Overview of the calculated formation energy, volume per atom and density of crystals that contain nitrogen

For 20 crystals that contain nitrogen, the formation energy, volume per atom and density were calculated with SevenNet-0 using SevenNet, and the results are given in the table.

| crystal | structure | formation energy (eV/atom) | volume per atom (Å³) | density (g/cm³) |
|---|---|---|---|---|
| TiSiN2O | Cc | -1.7666 | 14.5 | 2.748 |
| Si3N4 | I-43d | -1.0581 | 9.7 | 3.419 |
| Li16Ta2N8O | R-3 | -0.9498 | 9.8 | 3.758 |
| Al3InN4 | P3m1 | -0.9829 | 11.9 | 4.379 |
| Sr2BrN | R-3m | -1.3618 | 25.1 | 4.460 |
| GaAlN2 | R3m | -0.9819 | 11.2 | 4.629 |
| YSc4AlInN7 | Cm | -1.4513 | 11.8 | 5.132 |
| GaBN2 | P3m1 | -0.4940 | 8.7 | 5.177 |
| Al3GaIn4N8 | Pm | -0.4975 | 13.4 | 5.607 |
| ZnGeN2 | Pna2_1 | -0.2435 | 11.7 | 5.870 |
| AlIn3N4 | Pm | -0.2700 | 14.6 | 6.077 |
| V2N | P-31m | -1.0010 | 10.5 | 6.091 |
| SiPb2N4 | Cc | 0.4361 | 14.2 | 8.356 |
| TaNO | C2/m | -1.9504 | 13.8 | 8.477 |
| TaVCN | P3m1 | -0.6084 | 10.4 | 10.344 |
| HfTiTaNbN4 | P2 | -1.4005 | 10.8 | 10.664 |
| Ta2NbVN4 | Amm2 | -0.9678 | 10.6 | 10.960 |
| ZrHf3N4 | Imm2 | -1.7436 | 11.8 | 11.968 |
| Hf4CN3 | R-3m | -1.6240 | 11.9 | 13.403 |
| HfTaN2 | P4/mmm | -1.3511 | 11.2 | 14.331 |

When the crystals are compared by volume per atom, no consistent pattern in the formation energy emerges. Values of the formation energy range from -1.9504 eV/atom for TaNO to 0.4361 eV/atom for SiPb2N4. A similar volume per atom does not imply a similar formation energy, as shown by TiSiN2O (14.5 Å³, -1.7666 eV/atom) and AlIn3N4 (14.6 Å³, -0.2700 eV/atom). Whether all of these crystals can be made is not shown by calculations of this kind, and several exist only on paper.